The table lists the work function and density of states near the Fermi level of 8 films that contain antimony, calculated with PBE in GPAW.

\begin{tabular}{lrrrr}
\hline
crystal & crystal structure & film & work function (eV) & DOS within 0.2 eV of the Fermi level (states/eV per atom) \\
\hline
Al5Bi2Sb3(100) & – & 14 Å, Bi at the surface & 4.01 & 0.444 \\
SnSb(11-20) & – & 9 Å, Sn at the surface & 4.06 & 0.525 \\
SrCu2Sb2(100) & P4/nmm & 6.9 Å & 4.09 & 0.417 \\
In3BiSb2(100) & – & 7 Å, Sb at the surface & 4.10 & 0.585 \\
In5Bi3Sb2(100) & – & 12 Å, Sb at the surface & 4.26 & 0.434 \\
CuAuSb(100) & – & 8 Å, Au at the surface & 4.47 & 0.323 \\
PtSb(10-10) & – & 11 Å, Sb at the surface & 4.49 & 0.465 \\
NiSb(10-10) & NiAs type & 13.8 Å & 4.53 & 0.640 \\
\hline
\end{tabular}

No crystal here exceeds NiSb(10-10) in density of states near the Fermi level, and none falls below CuAuSb(100). No tendency connects the work function with the density of states near the Fermi level among these crystals. Although the work function of SrCu2Sb2(100) (4.09 eV) is close to that of In3BiSb2(100) (4.10 eV), their densities of states near the Fermi level differ clearly, at 0.417 states/eV per atom and 0.585 states/eV per atom.